Band gap and electron affinity of films with (11-20) faces that contain germanium

This memo covers 11 films with (11-20) faces that contain germanium. Their band gap and electron affinity come from PBEsol calculations run in SIESTA 5.4.2 and are given in the table that follows. Before these calculations, all structures had been relaxed with PBE.

| crystal | crystal structure | film | band gap (eV) | electron affinity (eV) |
|---|---|---|---|---|
| Si2Ge(11-20) | P3m1 | 3.9 Å, H-capped | 2.1 | 2.89 |
| Si2GeSn(11-20) | R3m | 4.1 Å, H-capped | 2.0 | 3.01 |
| SiGe3(11-20) | R3m | 10.0 Å, H-capped | 0.9 | 3.45 |
| Ge(11-20) | R-3 | 7.5 Å, H-capped | 1.0 | 3.60 |
| Ge2Sn(11-20) | P3m1 | 6.4 Å, H-capped | 1.0 | 3.62 |
| Ge3C(11-20) | P6_3mc | 3.7 Å | 0.2 | 3.96 |
| AuGe2SbTe5(11-20) | P3m1 | 4.3 Å | 0.3 | 4.06 |
| GeSn2Te2Se(11-20) | P3m1 | 6.5 Å | 0.6 | 4.13 |
| SnGeSiC(11-20) | R3m | 7.5 Å | 0.2 | 4.31 |
| Si6GeC(11-20) | P3m1 | 9.2 Å | 0.4 | 4.46 |
| BeGeAs2(11-20) | R3m | 9.7 Å | 0.2 | 4.84 |

The table shows an inverse tendency between electron affinity and band gap. A larger electron affinity mostly comes with a smaller band gap. A counterexample: Si6GeC(11-20) (electron affinity 4.46 eV, band gap 0.4 eV) and Ge3C(11-20) (electron affinity 3.96 eV, band gap 0.2 eV). The electron affinity of Si6GeC(11-20) is larger, yet its band gap is larger.